# Crystals that contain chlorine: effective electron mass and mean nearest-neighbour distance

The table below lists the effective electron mass and mean nearest-neighbour distance of 9 crystals that contain chlorine, all calculated with WC in GPAW.

| crystal | structure | electron mass (mₑ) | mean nearest-neighbour distance (Å) |
|---|---|---|---|
| Sc3C2Cl | P-3m1 | 0.3 | 2.330 |
| Mg4PCl5 | P-62m | 0.3 | 2.494 |
| K2SnCl6 | Fm-3m | 0.5 | 2.684 |
| CdCl2 | rutile | 0.3 | 2.592 |
| PbCl2 | rutile | 0.6 | 2.867 |
| SrClF | P4/nmm | 0.5 | 2.667 |
| MgCl2 | rutile | 0.4 | 2.481 |
| CaCl2 | rutile | 0.9 | 2.722 |
| Ca4Cl5F3 | P-43m | 0.9 | 2.690 |

The mean nearest-neighbour distances and effective electron masses broadly follow each other: where the mean nearest-neighbour distance is larger, the effective electron mass is mostly larger too. The trend does not hold for CdCl2 and MgCl2. Although the mean nearest-neighbour distance of CdCl2 is larger (2.592 Å compared with 2.481 Å), its effective electron mass of 0.3 mₑ is smaller than the 0.4 mₑ of MgCl2.